This entry collects calculated values of the band gap, effective electron mass and effective hole mass for 8 crystals that contain aluminium. All calculations were carried out in SIESTA at the PBEsol+D3 level. Relaxation of the crystal structures had been carried out beforehand with PBEsol.

```
crystal      structure  band gap (eV)  electron mass (mₑ)  hole mass (mₑ)
Al3In2SbAs4        R3m          0.449                0.05            0.15
AlIn2N3          I-4m2          0.623                0.09            0.21
AlGa5As4P2          R3          0.907                0.11            0.18
AlGa2N3          I-4m2          2.495                0.21            0.46
GaAlN2            P3m1          2.943                0.23            0.68
Al2GaP2N            Cm          0.362                0.35            0.47
AlB2N3           I-4m2          3.020                0.43            0.80
LaAl2BiO6     P4_2/mcm          2.822                0.45            1.16
```

Crystals with a larger effective hole mass tend, on the whole, to have a larger band gap as well. One departure from this pattern concerns Al2GaP2N and AlGa5As4P2. The effective hole mass of Al2GaP2N is larger (0.47 mₑ against 0.18 mₑ), while its band gap is smaller (0.362 eV against 0.907 eV). At the upper end of the band gap values stands AlB2N3, with 3.020 eV. At the lower end stands Al2GaP2N, with 0.362 eV.